### Calculated densities of states near the Fermi level for crystals of space group P-6m2

The densities of states near the Fermi level given below for 8 crystals of space group P-6m2 come from calculations with r2SCAN+rVV10 in VASP. The crystal structures had been relaxed beforehand with r2SCAN. The mean atomic mass needs no calculation, as it follows from the formula alone.

| crystal | DOS within 0.2 eV of the Fermi level (states/eV per atom) | mean atomic mass (u) |
|---|---|---|
| Al2CdSnO6 | 0.1 | 38 |
| AlMo4SiN2 | 0.8 | 58 |
| NbCo6Mo | 0.9 | 68 |
| NbRh6Mo | 0.7 | 101 |
| RhRu7 | 0.8 | 101 |
| La2HfTe2N2 | 0.4 | 106 |
| NbIr6Mo | 0.5 | 168 |
| NbPt6Mo | 0.5 | 170 |

Across the table, the density of states near the Fermi level ranges from 0.1 states/eV per atom for Al2CdSnO6 to 0.9 states/eV per atom for NbCo6Mo. We see no clear connection between the density of states near the Fermi level and the mean atomic mass among these crystals. Along NbCo6Mo 0.9 states/eV per atom, NbRh6Mo 0.7 states/eV per atom, NbIr6Mo 0.5 states/eV per atom, with only one element changing down its group, the density of states near the Fermi level goes down each time.